Listed in the table are the band gaps of 13 crystals of space group P4/mmm, computed with rSCAN using the Quantum ESPRESSO code. The structures themselves come from an earlier relaxation with PBEsol, not from the method used for the properties. Do not mistake the mean atomic mass for a computed property, because it comes straight from the formula of each crystal.

| crystal | band gap (eV) | mean atomic mass (u) |
|---|---|---|
| NaLiCl2 | 6.3 | 25.2 |
| Al3Cu | 0.0 | 36.1 |
| Rb2CaZnF6 | 5.8 | 39.0 |
| NiSi | 0.0 | 43.4 |
| La2ScAlO6 | 3.3 | 44.6 |
| Y2PCl3 | 0.0 | 52.5 |
| Mn2FeNi | 0.0 | 56.1 |
| CsRbF2 | 6.9 | 64.1 |
| CsRbCl2 | 5.7 | 72.3 |
| TiNbRu2 | 0.0 | 85.7 |
| CsRbBr2 | 4.8 | 94.5 |
| CsRbI2 | 4.2 | 118.0 |
| Ta3Ru2 | 0.0 | 149.0 |

In the series CsRbF2 6.9 eV, CsRbCl2 5.7 eV, CsRbBr2 4.8 eV, CsRbI2 4.2 eV, only one element changes, moving down its group of the periodic table, and the band gap decreases each time. In this table the mean atomic mass and the band gap show no clear relation to each other.